**Table of minimum direct gap, formation energy, density and mean nearest-neighbour distance for crystals of space group P6_3/mmc**

For each of 8 crystals of space group P6_3/mmc, the file records the minimum direct gap, formation energy, density and mean nearest-neighbour distance as calculated with PBEsol using GPAW 26.7.0.

```
crystal     minimum direct gap (eV)  formation energy (eV/atom)  density (g/cm³)  mean nearest-neighbour distance (Å)
CsBr                           4.17                       −1.87              3.1                                3.527
Ba3CaNb2O9                     3.23                       −3.02              5.7                                2.144
Ba3Nb2PbO9                     2.79                       −2.69              6.4                                2.148
LuGaO3                         2.44                       −2.75              8.0                                2.008
Cs2Te                          1.76                       −1.00              4.7                                3.765
Na2S                           1.70                       −0.99              2.2                                2.823
GaInO3                         1.60                       −1.78              6.6                                2.006
KBeSb                          1.13                       −0.24              3.5                                2.808
```

Crystals with a higher density generally have a smaller mean nearest-neighbour distance, although the pattern is not without exceptions. Cs2Te and Na2S go against this tendency. The density of Cs2Te is higher (4.7 g/cm³ compared with 2.2 g/cm³), but its mean nearest-neighbour distance, at 3.765 Å, is larger than the 2.823 Å of Na2S. Of the crystals in the table, 4 contain oxygen. Their mean density is 6.7 g/cm³, whereas the others average 3.4 g/cm³.